Crystals of two elements compared by densities of states near the Fermi level

We calculated the densities of states near the Fermi level of 14 crystals of two elements with PBEsol, running the calculations in GPAW. The table gathers the results. The mean atomic mass is listed for convenience. It is taken from the formula, not from the calculations.

```
crystal,structure,mean atomic mass (u),DOS within 0.2 eV of the Fermi level (states/eV per atom)
MgCd2,C2/m,83.04,0.275
Ge7Sn,Amm2,78.39,0.049
NiIr5,P-6m2,169.97,1.255
NiSb2,Pnnm,100.74,0.413
Na3Ag2,P4/mmm,56.94,0.286
Co7Cu,P4/mmm,59.51,1.110
Cu5Au2,C2/m,101.67,0.288
PtSi,wurtzite,111.58,0.321
CaGa2,P6/mmm,59.84,0.423
TiNi2,cubic Laves,55.08,1.321
AuS,rock salt,114.52,0.450
PtSi,P4/nmm,111.58,0.131
Al7Ga,Cmmm,32.32,0.415
PtBi2,I4/mmm,204.35,0.440
```

Scanning the density of states near the Fermi level column, you will find the largest value for TiNi2, at 1.321 states/eV per atom, and the smallest for Ge7Sn, at 0.049 states/eV per atom. For mean atomic mass and density of states near the Fermi level, this table shows no clear relation. For Co7Cu, the mean atomic mass is 59.51 u and the density of states near the Fermi level is 1.110 states/eV per atom. For CaGa2, the mean atomic mass is 59.84 u, close to that of Co7Cu, but the density of states near the Fermi level is 0.423 states/eV per atom.